# Computed density of states near the Fermi level and work function for films with (110) faces

Using CP2K at the optB88-vdW level, I obtained the density of states near the Fermi level and work function for 11 films with (110) faces, as tabulated below. The structures used here had been relaxed beforehand with PBE, a different method.

```
crystal       crystal structure    film  DOS within 0.2 eV of the Fermi level (states/eV per atom)  work function (eV)
Pt3Ir(110)               P4/mmm   4.0 Å                                                      1.390                 6.0
W4Mo(110)                  C2/m  12.7 Å                                                      0.725                 4.6
LiGa2Ru(110)            Heusler   6.4 Å                                                      0.485                 4.5
Ti3Mo4(110)                C2/m  12.7 Å                                                      1.192                 4.5
MoSiGe(110)                I4mm   4.6 Å                                                      0.700                 4.4
Hf2CuPt(110)             P4/mmm   4.7 Å                                                      1.319                 4.3
ZrTiSi4(110)               F222   8.6 Å                                                      0.641                 4.2
TiTaC2(110)              P4/mmm   6.6 Å                                                      0.269                 4.0
LuPtBi(110)        half-Heusler  11.8 Å                                                      0.199                 4.0
Ti2CN(110)               P4/mmm   8.6 Å                                                      0.274                 3.9
ZrN(110)              rock salt   6.5 Å                                                      0.500                 3.3
```

In general, the density of states near the Fermi level is higher where the work function is larger, although the trend is not strict. Compare LiGa2Ru(110) and Hf2CuPt(110). The work function of LiGa2Ru(110) is larger (4.5 eV against 4.3 eV), but its density of states near the Fermi level is lower (0.485 states/eV per atom against 1.319 states/eV per atom), contrary to the tendency.

TiTaC2(110) and ZrN(110) form a further counterexample. Here TiTaC2(110) has the larger work function, 4.0 eV compared with 3.3 eV for ZrN(110), whereas its density of states near the Fermi level, 0.269 states/eV per atom, is lower than the 0.500 states/eV per atom found for ZrN(110). Among the crystals, 3 contain platinum. Their mean density of states near the Fermi level is 0.969 states/eV per atom, compared with 0.598 states/eV per atom for the others. In terms of density of states near the Fermi level, Pt3Ir(110) (1.390 states/eV per atom) and LuPtBi(110) (0.199 states/eV per atom) mark the two ends of the set.